This file holds density and lattice parameter a for 12 crystals of space group P6_3/mmc that contain antimony. The values come from LDA calculations run in CP2K.

```
crystal	density (g/cm³)	a (Å)
Ni3Sb	10.13	5.204
Ni2SbTe2	8.22	3.872
NiSb	7.46	4.266
NaHgSb	7.07	4.728
CsHgSb	6.66	4.810
KHgSb	6.24	4.764
SbTe	5.59	5.248
Mg2SbTe2	5.15	4.417
BSb	4.91	3.674
Mg2SbSe2	4.55	4.097
Mg2SbS2	3.45	3.917
Na3Sb	2.86	5.241
```

The highest density belongs to Ni3Sb (10.13 g/cm³). The lowest density belongs to Na3Sb (2.86 g/cm³). In this table, the density says little about the lattice parameter a. Replacing one element by the next one down its group raises the density each time: Mg2SbS2 3.45 g/cm³, Mg2SbSe2 4.55 g/cm³, Mg2SbTe2 5.15 g/cm³.